Crystals that contain iodine: band gap and effective electron mass

The table lists the band gap and effective electron mass of 11 crystals that contain iodine. All values were calculated with LDA in Quantum ESPRESSO 7.5. The crystal structures were relaxed with PBE+D3(BJ) before these calculations.

| crystal | structure | band gap (eV) | electron mass (mₑ) |
|---|---|---|---|
| ZnB2I8 | P-3m1 | 0.327 | 0.6 |
| LiAuI4 | P2_1/c | 0.441 | 0.6 |
| Mg2AsI | R3m | 0.634 | 0.1 |
| Cu2ICl | P4mm | 0.793 | 0.2 |
| HfIN | R-3m | 0.847 | 1.0 |
| AuI | P4_2/ncm | 1.195 | 0.5 |
| Sb2SeSI2 | Pmc2_1 | 1.198 | 0.3 |
| ZnHgI4 | P-4m2 | 1.302 | 0.2 |
| LiIO4 | I4_1/a | 1.505 | 0.4 |
| SbI3 | R-3 | 1.904 | 0.4 |
| AsI3 | R-3 | 1.914 | 0.4 |

Knowing the band gap of a crystal here does not help predict its effective electron mass. The band gap is largest for AsI3 and smallest for ZnB2I8. The values are 1.914 eV and 0.327 eV.